# Minimum direct gap, effective electron mass and effective hole mass of sheets that contain selenium

Each row of the table is one of 6 sheets that contain selenium, and the columns give its minimum direct gap, effective electron mass and effective hole mass. The numbers were calculated in SIESTA with optB88-vdW. All crystal structures were first relaxed with r2SCAN+D3(BJ), and the calculations were then done on those structures.

```
crystal,form,minimum direct gap (eV),electron mass (mₑ),hole mass (mₑ)
Pt2Sn2SeS7,single layer,1.879,0.60,0.593
HfSeS,2 layers,0.909,0.50,0.210
Mo2SeS3,2 layers,1.574,0.50,0.983
BiSbTe2Se,2 layers,0.616,0.09,0.334
MoSe2,4 layers,1.313,0.56,0.963
WMoSe3S,2 layers,1.480,0.51,1.310
```

As a rule, the effective electron mass is larger where the minimum direct gap is larger. This is a tendency, not a strict law. Mo2SeS3 and MoSe2 are an example where the tendency fails: the minimum direct gap of Mo2SeS3 is larger (1.574 eV against 1.313 eV), and still its effective electron mass, 0.50 mₑ, is smaller than the 0.56 mₑ found for MoSe2. The minimum direct gap ranges from 0.616 eV for BiSbTe2Se to 1.879 eV for Pt2Sn2SeS7.